# Point defects in crystals that contain aluminium: defect formation energy, maximum shift of a host atom and outward shift of the neighbours

We ran PET-OMat-S calculations in UPET 0.3.1 for 9 point defects in crystals that contain aluminium. The table shows the resulting defect formation energy, maximum shift of a host atom and outward shift of the neighbours.

| crystal | crystal structure | defect | defect formation energy (eV) | max. shift of a host atom (Å) | mean outward shift of neighbours (Å) |
|---|---|---|---|---|---|
| GaAlP2 | R3m | P vacancy (next to 3 Ga and 1 P), cell of 27 atoms | 2.150 | 0.409 | 0.11 |
| Al2CdTe4 | I-4 | Te-on-Al antisite (site 1 of 2), cell of 35 atoms | 2.619 | 0.368 | 0.36 |
| Al3Pd5 | Pbam | Al-on-Pd antisite (next to 6 Al and 7 Pd), cell of 32 atoms | -0.423 | 0.259 | -0.01 |
| Al2Cu | Pmmm | Cu-on-Al antisite (next to 8 Al and 4 Cu), cell of 36 atoms | -0.098 | 0.136 | -0.03 |
| ScAl3Ga2N6 | Cm | Sc-on-Ga antisite (site 1 of 2), cell of 36 atoms | -2.091 | 0.122 | 0.09 |
| AlInP2 | P-4m2 | P vacancy (next to 4 Al), cell of 31 atoms | 3.823 | 0.102 | -0.08 |
| AlCuTe2 | R-3m | Cu-on-Al antisite, cell of 28 atoms | 0.710 | 0.093 | -0.03 |
| AlGaGeO5 | Pc | Ge-on-Ga antisite (6-fold site), cell of 32 atoms | 1.916 | 0.076 | -0.05 |
| Al | fcc | Al vacancy, cell of 35 atoms | 0.529 | 0.040 | -0.03 |

Crystals with a larger maximum shift of a host atom mostly have a larger outward shift of the neighbours as well. The tendency does not hold for the P vacancy in AlInP2 compared with the Al vacancy in Al. The P vacancy in AlInP2 has the larger maximum shift of a host atom, 0.102 Å against 0.040 Å. Its outward shift of the neighbours of -0.08 Å is still smaller than the -0.03 Å of the Al vacancy in Al. The largest outward shift of the neighbours in the table belongs to the Te-on-Al antisite in Al2CdTe4, at 0.36 Å. The smallest belongs to the P vacancy in AlInP2, at -0.08 Å.

The defects are neutral. Their energies are for atoms exchanged with the pure elements.